Crystals with the cubic Laves structure: Debye temperature, density and lattice parameter a

The table lists the Debye temperature, density and lattice parameter a of 10 crystals with the cubic Laves structure, calculated with r2SCAN in VASP 6.6.1. The mean atomic mass does not come from the calculations. It follows directly from the formula.

```
crystal  mean atomic mass (u)  elastic Debye temperature (K)  density (g/cm³)  a (Å)
BaAl2                   63.76                         314.72            4.140  8.499
SrAl2                   47.19                         402.31            3.342  8.256
CaAl2                   31.35                         517.87            2.453  7.986
YAl2                    47.62                         497.38            3.923  7.850
ZrW2                   152.97                         329.25           13.694  7.636
MgW2                   130.66                         301.54           12.027  7.565
NbW2                   153.53                         309.14           14.595  7.484
CaNi2                   52.49                         369.83            5.790  7.122
TaV2                    94.28                         245.99           10.464  7.108
ZrCr2                   65.07                         363.12            7.268  7.093
```

Crystals with a higher Debye temperature mostly have a lower mean atomic mass. The trend fails for ZrW2 against TaV2: ZrW2 leads in Debye temperature (329.25 K against 245.99 K), but its mean atomic mass is higher (152.97 u against 94.28 u).

CaAl2 tops the table in Debye temperature with 517.87 K. TaV2 sits at the bottom with 245.99 K. The mean Debye temperature is 433.07 K over the 4 crystals that contain aluminium and 319.81 K over the others.